Listed here are 9 crystals that contain ruthenium with their elastic constant C11, elastic constant C13 and elastic constant C44. These are calculated values, obtained with SevenNet-0 in SevenNet, not measurements.

| crystal | structure | C11 (GPa) | C13 (GPa) | C44 (GPa) |
|---|---|---|---|---|
| Sr2RuPbO6 | P4/mmm | 191 | 66 | 39 |
| CoRuSi4 | P4/mmm | 137 | 163 | 37 |
| Ta2Ru9W | P4/mmm | 333 | 264 | 46 |
| CoIrRu2Si8 | R-3m | 151 | 171 | 17 |
| CoNiRu2Si8 | R-3m | 148 | 150 | 11 |
| CoPdRu2Si2 | P-6m2 | 257 | 190 | 42 |
| CuRu | P4/mmm | 259 | 152 | 42 |
| CoPdRu2Si8 | R-3m | 147 | 155 | 13 |
| Al2RhRu | P4/mmm | 254 | 154 | 63 |

The highest elastic constant C44 in the table belongs to Al2RhRu (63 GPa). The lowest elastic constant C44 belongs to CoNiRu2Si8 (11 GPa). The elastic constant C44 and the elastic constant C11 tend to go together here. Where the elastic constant C44 is higher, the elastic constant C11 is mostly higher as well. Compare CoRuSi4 with CoNiRu2Si8: the elastic constant C44 of CoRuSi4 is higher (37 GPa against 11 GPa), while its elastic constant C11 is lower (137 GPa against 148 GPa). This runs against the tendency. The 5 crystals that contain silicon have a mean elastic constant C44 of 24 GPa. For the others the mean is 48 GPa.